The table lists surface energy and mean nearest-neighbour distance for 9 films that contain tantalum. All values are calculated with SevenNet-l3i5 in SevenNet.

| crystal | crystal structure | film | surface energy (J/m²) | mean nearest-neighbour distance (Å) |
|---|---|---|---|---|
| ZrTa(010) | Cmmm | 14.3 Å | 1.1 | 2.8788 |
| Ta3Si2Ge4(001) | C2 | 13.4 Å | 1.6 | 2.6381 |
| TaMnAlIr(110) | F-43m | 6.4 Å | 1.7 | 2.5477 |
| TaAl2Ni(100) | I-4m2 | 3.7 Å | 1.8 | 2.5401 |
| TaMn2Al(110) | Heusler | 6.3 Å | 2.0 | 2.5513 |
| Ta3CN2(010) | Amm2 | 4.6 Å | 2.5 | 2.0241 |
| Ta2MoCN2(010) | Amm2 | 9.1 Å | 2.6 | 2.0299 |
| TaNbN2(100) | Imm2 | 5.9 Å | 2.8 | 2.1169 |
| TaNbB2(010) | Amm2 | 8.2 Å | 3.6 | 2.1378 |

ZrTa(010) has the largest mean nearest-neighbour distance (2.8788 Å), and Ta3CN2(010) has the smallest mean nearest-neighbour distance (2.0241 Å). Mean nearest-neighbour distance tends to fall as surface energy rises in this table. Against the trend, TaNbB2(010) has a higher surface energy than Ta3CN2(010), 3.6 J/m² against 2.5 J/m², while its mean nearest-neighbour distance of 2.1378 Å is larger than the 2.0241 Å of Ta3CN2(010).